**Table of maximum atomic spin moment, change in volume per atom and distance to the site's neighbours for point defects in crystals that contain magnesium**

The table below lists the maximum atomic spin moment, change in volume per atom and distance to the site's neighbours of 6 point defects in crystals that contain magnesium, as calculated with PBE in SIESTA 5.4.2.

```json
[
  {"crystal": "Mg2VBr6", "crystal structure": "P-31m", "defect": "16.7% Se", "max. spin moment of an atom (μB)": 2.233, "change in volume (%)": -1.677, "mean distance to neighbours (Å)": 2.569},
  {"crystal": "MgZnO2", "crystal structure": "P3m1", "defect": "4.17% N", "max. spin moment of an atom (μB)": 0.581, "change in volume (%)": 0.211, "mean distance to neighbours (Å)": 2.009},
  {"crystal": "MgNi2O4", "crystal structure": "I4_1/a", "defect": "12.5% Mn", "max. spin moment of an atom (μB)": 2.745, "change in volume (%)": 0.583, "mean distance to neighbours (Å)": 1.924},
  {"crystal": "Mg6ZnO7", "crystal structure": "R-3m", "defect": "4.76% N", "max. spin moment of an atom (μB)": 0.614, "change in volume (%)": 0.757, "mean distance to neighbours (Å)": 2.175},
  {"crystal": "Mg4SiGeO8", "crystal structure": "P3m1", "defect": "Li-doped, cell of 28 atoms", "max. spin moment of an atom (μB)": 0.166, "change in volume (%)": 2.120, "mean distance to neighbours (Å)": 2.301},
  {"crystal": "KMgF3", "crystal structure": "cubic perovskite", "defect": "12.5% Bi", "max. spin moment of an atom (μB)": 0.380, "change in volume (%)": 9.376, "mean distance to neighbours (Å)": 2.310}
]
```

MgNi2O4 with 12.5% Mn shows the largest maximum atomic spin moment in the table (2.745 μB), while the smallest belongs to Li-doped Mg4SiGeO8 (0.166 μB). A tendency can be seen in the table: a larger maximum atomic spin moment mostly comes with a smaller change in volume per atom. Not every pair follows this pattern. For MgNi2O4 with 12.5% Mn the maximum atomic spin moment is 2.745 μB and for Mg2VBr6 with 16.7% Se it is 2.233 μB, so MgNi2O4 with 12.5% Mn has the larger maximum atomic spin moment, yet the change in volume per atom of MgNi2O4 with 12.5% Mn, 0.583 %, is larger than the -1.677 % of Mg2VBr6 with 16.7% Se.